Calculated formation energy and longitudinal speed of sound for crystals that contain silicon

Using SevenNet with SevenNet-l3i5, we computed the formation energy and longitudinal speed of sound of 17 crystals that contain silicon. The table gives the values.

| crystal | formation energy (eV/atom) | longitudinal speed of sound (km/s) |
|---|---|---|
| HfSi2Ge2Sn3O16 (C2) | -2.030 | 6.109 |
| Hf2NiPt5Si8 (Pm) | -0.605 | 4.159 |
| Ti3MoSi4 (Pm) | -0.708 | 7.470 |
| Ta3Si5Ge (C2) | -0.426 | 5.379 |
| Mg2SiGeO6 (Cm) | -2.438 | 7.402 |
| Si5Ge6Sn (C2) | 0.031 | 5.267 |
| Co2NiIrSi8 (R3m) | -0.466 | 5.687 |
| Co2NiPd3Si3 (Pm) | -0.564 | 5.485 |
| Zr2TiSiO8 (Cmmm) | -2.949 | 8.718 |
| NiPd3Si3Ge (Pm) | -0.488 | 5.116 |
| TiV3Co2Pd2Si4 (Pm) | -0.617 | 6.295 |
| TiCo6SiGe5 (P6mm) | -0.362 | 5.831 |
| SiSn (P3m1) | 0.170 | 4.408 |
| TaMoSiC (R3m) | -0.361 | 5.390 |
| CoNi2AuSi4 (Pm) | -0.334 | 5.315 |
| CoPd2PtSi4 (Pm) | -0.562 | 5.129 |
| Si3SnO8 (P2) | -2.224 | 9.005 |

On the whole, the longitudinal speed of sound tended to be lower where the formation energy was higher. The trend did not hold for TaMoSiC and Hf2NiPt5Si8: TaMoSiC had the higher formation energy (-0.361 eV/atom, against -0.605 eV/atom for Hf2NiPt5Si8), but its longitudinal speed of sound, 5.390 km/s, was higher than that of Hf2NiPt5Si8, 4.159 km/s. The trend also failed for TiCo6SiGe5 and CoPd2PtSi4. Although TiCo6SiGe5 had a higher formation energy than CoPd2PtSi4 (-0.362 eV/atom vs. -0.562 eV/atom), the longitudinal speed of sound of TiCo6SiGe5 (5.831 km/s) was higher than that of CoPd2PtSi4 (5.129 km/s). With almost equal formation energies (-0.605 eV/atom and -0.617 eV/atom), Hf2NiPt5Si8 and TiV3Co2Pd2Si4 still came out with clearly different longitudinal speeds of sound, 4.159 km/s and 6.295 km/s.